Calculated band gap and volume per atom for crystals that contain lanthanum

The table below gives the band gap and volume per atom of 13 crystals that contain lanthanum, calculated with PBE+D3(BJ) in VASP. Mean atomic masses are derived from the formulas and are not outputs of the calculations.

| crystal | band gap (eV) | volume per atom (Å³) | mean atomic mass (u) |
|---|---|---|---|
| LaCl3 (P6_3/m) | 3.9 | 26.043 | 61.31 |
| LaAs (zinc blende) | 1.4 | 38.191 | 106.92 |
| LaSbTe4 (P-6m2) | 0.0 | 33.811 | 128.51 |
| LaBiS2O (P4/nmm) | 0.9 | 22.456 | 85.60 |
| LaVTe4 (P2/m) | 0.0 | 30.541 | 116.71 |
| LaBr2 (P6_3/mmc) | 0.0 | 32.774 | 99.57 |
| LaBr3 (P6_3/m) | 3.1 | 30.576 | 94.66 |
| LaVSe4 (P2/m) | 0.0 | 24.352 | 84.29 |
| LaTe (rock salt) | 0.0 | 32.752 | 133.25 |
| LaYGeI2 (P2/m) | 0.1 | 34.030 | 110.85 |
| LaAlO3 (P3m1) | 2.3 | 13.239 | 42.78 |
| La2Si3O9 (P6_3/m) | 4.5 | 14.519 | 36.15 |
| LaYC2I2 (Cm) | 0.0 | 25.799 | 84.27 |

Among these crystals, LaAs has the largest volume per atom (38.191 Å³) and LaAlO3 the smallest (13.239 Å³). On the whole, the mean atomic mass and the volume per atom rise together: a higher mean atomic mass mostly goes with a larger volume per atom. One exception is LaTe. Its mean atomic mass of 133.25 u is higher than the 106.92 u of LaAs, but its volume per atom, 32.752 Å³, is smaller than that of LaAs, 38.191 Å³. Taking only the 3 crystals that contain oxygen, the volume per atom averages 16.738 Å³. The remaining crystals average 30.887 Å³.